# Computed Young's modulus, mean nearest-neighbour distance, bulk modulus and Poisson's ratio for a set of crystals of space group Pm that contain silicon

We calculate the Young's modulus, mean nearest-neighbour distance, bulk modulus and Poisson's ratio of 17 crystals of space group Pm that contain silicon with PET-MAD-S 1.6, using UPET, and collect the results in the table below.

\begin{tabular}{lrrrr}
\hline
crystal & Young's modulus (GPa) & mean nearest-neighbour distance (Å) & bulk modulus (GPa) & Poisson's ratio \\
\hline
SiGe18Pb & 85.57 & 2.46 & 58.6 & 0.2567 \\
Si4Ge3Sn2Pb & 81.14 & 2.50 & 59.6 & 0.2730 \\
HfTiIr2Si4 & 117.88 & 2.41 & 126.9 & 0.3457 \\
Si4GePb2C5 & 207.17 & 1.97 & 134.8 & 0.2439 \\
ZrTi3Si4 & 226.53 & 2.50 & 135.4 & 0.2203 \\
ZrHf2TiSi4 & 223.70 & 2.54 & 136.5 & 0.2259 \\
Zr3TaSi3Ge & 218.35 & 2.58 & 143.5 & 0.2464 \\
Ti3VSi4 & 247.70 & 2.45 & 147.8 & 0.2207 \\
Ti3NbSi4 & 248.72 & 2.47 & 149.4 & 0.2226 \\
Ti3TaSi4 & 248.86 & 2.47 & 150.0 & 0.2235 \\
Si3GeSn2N8 & 194.07 & 1.80 & 151.3 & 0.2862 \\
Hf2V2Si3Ge & 224.28 & 2.50 & 151.8 & 0.2538 \\
Zr3Nb5Si8 & 259.52 & 2.52 & 166.6 & 0.2404 \\
Ta2W2Si5Ge3 & 332.85 & 2.64 & 167.8 & 0.1695 \\
ZrTa3Si4 & 273.24 & 2.50 & 186.3 & 0.2555 \\
Si5SnC6 & 373.06 & 1.90 & 196.7 & 0.1845 \\
Si7SnC8 & 379.55 & 1.90 & 201.5 & 0.1861 \\
\hline
\end{tabular}

The Poisson's ratio is highest for HfTiIr2Si4, at 0.3457, and lowest for Ta2W2Si5Ge3, at 0.1695. In general, a higher Young's modulus goes with a lower Poisson's ratio in this table. Compare ZrTa3Si4 and ZrTi3Si4: the Young's modulus is 273.24 GPa for ZrTa3Si4 and 226.53 GPa for ZrTi3Si4, while the Poisson's ratio is 0.2555 and 0.2203. So ZrTa3Si4 has the higher Young's modulus but a higher Poisson's ratio. Only one element changes in Ti3VSi4 0.2207, Ti3NbSi4 0.2226, Ti3TaSi4 0.2235, moving down its group, and each step raises the Poisson's ratio. If you average the Poisson's ratio over the 3 crystals that contain hafnium, you get 0.2751. For the remaining crystals you get 0.2307.